**Calculated band gap and lattice parameter a of crystals of space group P3m1 that contain sulfur**

With GPAW, the band gap and lattice parameter a were computed at the LDA level for 10 crystals of space group P3m1 that contain sulfur, which are collected in the following table.

| crystal | band gap (eV) | a (Å) |
|---|---|---|
| Mg3ZnS4 | 2.7 | 3.8949 |
| Zn2Be2SeS3 | 2.3 | 3.6152 |
| Ca2Zn2SeS3 | 1.4 | 4.0574 |
| W2MoS6 | 0.8 | 3.1255 |
| Mo2Se3S | 0.6 | 3.2134 |
| WMoTe2S2 | 0.4 | 3.2875 |
| Zn3In2S6 | 0.2 | 3.7981 |
| PtSnSe2S2 | 0.0 | 3.6833 |
| Zr2Te2SeS | 0.0 | 3.6966 |
| Cd4TeS3 | 0.0 | 4.1722 |

From these values, no systematic dependence of the band gap on the lattice parameter a can be identified. The average lattice parameter a differs between the 3 crystals that contain molybdenum (3.2088 Å) and the rest of the table (3.8454 Å).

With LDA, the calculated band gaps are usually smaller than the measured values.